### Calculated mean nearest-neighbour distance, formation energy and maximum atomic spin moment for crystals that contain nickel

Below you find the mean nearest-neighbour distance, formation energy and maximum atomic spin moment of 6 crystals that contain nickel. None of these values were measured. They were calculated with MS1 in VASP. The mean atomic mass is not a calculated result. It follows directly from the chemical formula.

\begin{tabular}{lrrrrr}
\hline
crystal & structure & mean nearest-neighbour distance (Å) & formation energy (eV/atom) & mean atomic mass (u) & max. spin moment of an atom (μB) \\
\hline
CoNi & R-3m & 2.44 & -0.002 & 58.81 & 1.84 \\
CoNi & P4/mmm & 2.42 & -0.070 & 58.81 & 1.89 \\
CoNi & CsCl type & 2.43 & -0.003 & 58.81 & 1.97 \\
FeCoNi2 & P4/mmm & 2.47 & -0.151 & 58.04 & 2.93 \\
Fe2CoNi4Pd & P4/mmm & 2.50 & -0.124 & 63.98 & 3.13 \\
FeNi2Pd & P4/mmm & 2.57 & -0.122 & 69.91 & 3.26 \\
\hline
\end{tabular}

Let us start with the mean nearest-neighbour distance. FeNi2Pd has the largest mean nearest-neighbour distance in the table, at 2.57 Å. CoNi (P4/mmm) has the smallest, at 2.42 Å. A pattern appears when we sort by maximum atomic spin moment. As the maximum atomic spin moment becomes larger, the mean nearest-neighbour distance mostly becomes larger. Some crystals may break the pattern. The trend has exceptions, and CoNi (P4/mmm) and CoNi (R-3m) are one example. CoNi (P4/mmm) has a larger maximum atomic spin moment than CoNi (R-3m) (1.89 μB versus 1.84 μB). Still, the mean nearest-neighbour distance of CoNi (P4/mmm) is smaller (2.42 Å versus 2.44 Å).